### Calculated minimum direct gap and surface energy of films with (100) faces

Values of minimum direct gap and surface energy are given for 10 films with (100) faces. All were obtained from r2SCAN+D4 calculations performed with the unnamed plane-wave code.

```
crystal         crystal structure    film  minimum direct gap (eV)  surface energy (J/m²)
LaBiTeO2(100)                I4mm   6.1 Å                    0.381                    1.1
Ag2S3(100)                   Fdd2  12.0 Å                    1.239                    0.6
KAuS(100)                    Cmcm  12.5 Å                    2.440                    0.3
Ba2Cu2O3(100)                C2/m  19.4 Å                    2.261                    0.6
Ba2Sr2P2O(100)             I4/mmm   9.6 Å                    0.924                    0.8
Al2BN3(100)                Cmc2_1   4.5 Å                    2.232                    3.2
KAg2AsO4(100)               I-42m  14.7 Å                    0.898                    0.5
CaH2(100)                    Pnma   8.9 Å                    3.931                    0.7
ThSiO4(100)              I4_1/amd  10.7 Å                    5.124                    1.0
ZnHgSe2(100)               Pna2_1  14.3 Å                    1.061                    0.3
```

The minimum direct gap ranges from 0.381 eV for LaBiTeO2(100) to 5.124 eV for ThSiO4(100). In this table the minimum direct gap and the surface energy show no clear relation. Ba2Cu2O3(100) and Al2BN3(100) differ little in minimum direct gap, 2.261 eV compared with 2.232 eV, but considerably in surface energy, 0.6 J/m² compared with 3.2 J/m².